For 20 crystals of four elements I calculated the density, mean nearest-neighbour distance and density of states near the Fermi level with PBEsol, using VASP 6.6.1. The results are in the table below.

\begin{tabular}{lrrrr}
\hline
crystal & structure & density (g/cm³) & mean nearest-neighbour distance (Å) & DOS within 0.2 eV of the Fermi level (states/eV per atom) \\
\hline
FeCoPdRu & Pmmm & 10.83 & 2.5728 & 1.278 \\
ZrTl2NiTe4 & I-42m & 7.69 & 2.7486 & 0.877 \\
TiNbAl3Co & Amm2 & 5.31 & 2.6520 & 0.758 \\
Mn3Pd3AsP2 & P-6 & 8.22 & 2.4263 & 0.740 \\
ZrTiV2Si4 & Pm & 5.07 & 2.4615 & 0.670 \\
TiVWN3 & Imm2 & 9.67 & 2.0583 & 0.612 \\
HfTi2MoN4 & I-4m2 & 8.85 & 2.1115 & 0.550 \\
ZrV2SnH2 & Pmm2 & 7.23 & 2.0183 & 0.538 \\
NiCuPdSn & Pmm2 & 10.27 & 2.6555 & 0.498 \\
HfNbRu2N4 & P3m1 & 9.04 & 2.0219 & 0.424 \\
HfTa2Nb2N5 & R-3m & 12.42 & 2.1908 & 0.405 \\
Ti4In2CN & P-3m1 & 6.45 & 2.3110 & 0.400 \\
Al4NiCuIr2 & Cmmm & 9.92 & 2.5281 & 0.300 \\
ZrNbW2C4 & C2/m & 11.35 & 2.1687 & 0.271 \\
Li2VAgO4 & P-6m2 & 4.11 & 1.9065 & 0.195 \\
LiMgAuSn & F-43m & 8.02 & 2.8577 & 0.175 \\
TlSbPBr & R3m & 6.61 & 2.8765 & 0.131 \\
SrZn2CO & P3m1 & 5.72 & 2.1929 & 0.125 \\
BaHfCuO4 & I4mm & 8.00 & 2.0768 & 0.102 \\
Mg3Sn2As2O2 & I4/mmm & 5.17 & 2.4430 & 0.055 \\
\hline
\end{tabular}

Of all entries, HfTa2Nb2N5 has the highest density, at 12.42 g/cm³, and Li2VAgO4 has the lowest, at 4.11 g/cm³. Density of states near the Fermi level does not follow density in any obvious way in these data. Mean density: 5.75 g/cm³ for the 4 crystals that contain oxygen, 8.56 g/cm³ for all others.